The table below holds 20 crystals of three elements. Its columns give the band gap, volume per atom and density. The values come from calculations with GAM in VASP. The mean atomic mass follows from the formula, not from the calculations.

| crystal | structure | band gap (eV) | volume per atom (Å³) | density (g/cm³) | mean atomic mass (u) |
|---|---|---|---|---|---|
| NiPt2Sn | P4/mmm | 0.0 | 15.61 | 15.10 | 141.89 |
| TiPtSn | half-Heusler | 0.5 | 20.56 | 9.73 | 120.55 |
| TiPtGe | half-Heusler | 0.6 | 18.09 | 9.66 | 105.19 |
| SrCa2Te3 | P-3m1 | 1.8 | 36.16 | 4.21 | 91.76 |
| SrMnSn | P4/nmm | 0.0 | 29.75 | 4.86 | 87.09 |
| Bi2TeO6 | Cmce | 1.5 | 14.13 | 8.38 | 71.28 |
| Lu2NiO4 | I4/mmm | 0.6 | 12.17 | 9.22 | 67.52 |
| Co3InN | Pm-3m | 0.0 | 11.62 | 8.73 | 61.13 |
| Sr2PdO3 | Immm | 0.1 | 16.02 | 5.70 | 54.94 |
| SrSnO3 | I4/mcm | 1.5 | 13.91 | 6.07 | 50.87 |
| ZnGeP2 | I-42d | 1.6 | 20.50 | 4.05 | 49.99 |
| Ga2SiS | I-42d | 1.4 | 22.87 | 3.62 | 49.90 |
| ZnSnO3 | I4/mcm | 0.5 | 12.43 | 6.20 | 46.42 |
| HfSiO4 | I4_1/amd | 5.3 | 10.92 | 6.86 | 45.10 |
| SrHF | P4/nmm | 2.8 | 17.09 | 3.49 | 35.88 |
| SrB2C2 | I4/mcm | 0.5 | 11.96 | 3.70 | 26.65 |
| AlFeO3 | R3c | 0.9 | 9.65 | 4.50 | 26.16 |
| Al6C3N2 | R-3m | 0.0 | 11.22 | 3.04 | 20.54 |
| CaHF | P4/nmm | 2.8 | 13.93 | 2.39 | 20.03 |
| BeSiN2 | I-42d | 4.1 | 8.55 | 3.16 | 16.28 |

- The highest density in the table is that of NiPt2Sn. The lowest is that of CaHF.
- A higher mean atomic mass usually means a higher density in this table. The link is a tendency, not an exact one.
- SrCa2Te3 and HfSiO4 do not fit the tendency. SrCa2Te3 has a higher mean atomic mass (91.76 u, against 45.10 u for HfSiO4). Its density is lower all the same (4.21 g/cm³, against 6.86 g/cm³).
- The less dense crystal here is SrCa2Te3. This holds although its atoms are heavier. Its volume per atom is 36.16 Å³. For HfSiO4, the volume per atom is only 10.92 Å³. The extra room more than cancels the extra mass.
- Split the table into two groups. The 3 crystals that contain platinum average 11.50 g/cm³ in density. The rest average 5.19 g/cm³.